# Density of states at the Fermi level and volume per atom in crystals of four elements

This entry lists 14 crystals of four elements together with their density of states at the Fermi level and volume per atom, which I obtained from LDA calculations in SIESTA.

| crystal | structure | DOS at the Fermi level (states/eV per atom) | volume per atom (Å³) |
|---|---|---|---|
| TiMoSe2S2 | P3m1 | 0.211 | 18.68 |
| GaBiTeSe2 | R3m | 0.089 | 25.88 |
| ReWSe2S2 | P-6m2 | 0.583 | 18.35 |
| InTlPN | R3m | 0.187 | 20.72 |
| TaMoSe2S2 | P3m1 | 0.496 | 18.88 |
| VPbCO | P3m1 | 0.229 | 15.18 |
| ReMoSe2S2 | P3m1 | 0.505 | 17.83 |
| TlBAsP | R3m | 0.160 | 19.55 |
| AlGaTeSe2 | R3m | 0.262 | 22.92 |
| MgCoNi2C | P4/mmm | 0.668 | 10.36 |
| ScSbTe2S | R3m | 0.009 | 26.20 |
| GaSbTeSe2 | R3m | 0.134 | 25.09 |
| GaAsTeSe2 | R3m | 0.070 | 23.29 |
| HfRu2PbO6 | P4/mmm | 0.562 | 11.32 |

I see the density of states at the Fermi level and the volume per atom moving in opposite directions in most cases: a crystal with a higher density of states at the Fermi level usually has a smaller volume per atom. ReWSe2S2 does not fit this: its density of states at the Fermi level is higher than that of VPbCO (0.583 states/eV per atom against 0.229 states/eV per atom), yet its volume per atom is larger (18.35 Å³ against 15.18 Å³). In the series GaAsTeSe2 0.070 states/eV per atom, GaSbTeSe2 0.134 states/eV per atom, GaBiTeSe2 0.089 states/eV per atom, where only one element changes down its group, the density of states at the Fermi level does not change in one direction. In this set the density of states at the Fermi level is lowest for ScSbTe2S (0.009 states/eV per atom) and highest for MgCoNi2C (0.668 states/eV per atom). For the 5 entries that contain tellurium, the mean density of states at the Fermi level comes to 0.113 states/eV per atom, compared with 0.400 states/eV per atom for all others.